Table of crystals of space group I4/mmm with their densities

Calculations with PBE, run in the unnamed plane-wave code, provide the densities of the 11 crystals of space group I4/mmm in the table below. The calculations do not produce the mean atomic mass. It follows from the formula.

```json
[
  {"crystal": "PtOs2", "density (g/cm³)": 20.9, "mean atomic mass (u)": 191.85},
  {"crystal": "RuW3", "density (g/cm³)": 17.2, "mean atomic mass (u)": 163.15},
  {"crystal": "Zn2Sn5N", "density (g/cm³)": 6.4, "mean atomic mass (u)": 92.29},
  {"crystal": "CsAs2", "density (g/cm³)": 5.4, "mean atomic mass (u)": 94.25},
  {"crystal": "NbSnSe4", "density (g/cm³)": 5.4, "mean atomic mass (u)": 87.92},
  {"crystal": "As2O", "density (g/cm³)": 4.8, "mean atomic mass (u)": 55.28},
  {"crystal": "Sc2AlN2", "density (g/cm³)": 3.8, "mean atomic mass (u)": 28.98},
  {"crystal": "Ga2Cl", "density (g/cm³)": 3.4, "mean atomic mass (u)": 58.30},
  {"crystal": "BP2", "density (g/cm³)": 2.8, "mean atomic mass (u)": 24.25},
  {"crystal": "B3O", "density (g/cm³)": 2.4, "mean atomic mass (u)": 12.11},
  {"crystal": "Li2Sc", "density (g/cm³)": 1.6, "mean atomic mass (u)": 19.61}
]
```

When we move to crystals whose mean atomic mass is higher, the density mostly becomes higher too. CsAs2 runs against this tendency: its mean atomic mass is higher than that of Zn2Sn5N (94.25 u against 92.29 u), yet its density is lower (5.4 g/cm³ against 6.4 g/cm³).

CsAs2 has heavier atoms than Zn2Sn5N, yet it has the lower density. The reason lies in the volume per atom, which is 29.1 Å³ for CsAs2 and 23.9 Å³ for Zn2Sn5N. Of all entries, PtOs2 has the highest density, at 20.9 g/cm³, and Li2Sc the lowest density, at 1.6 g/cm³.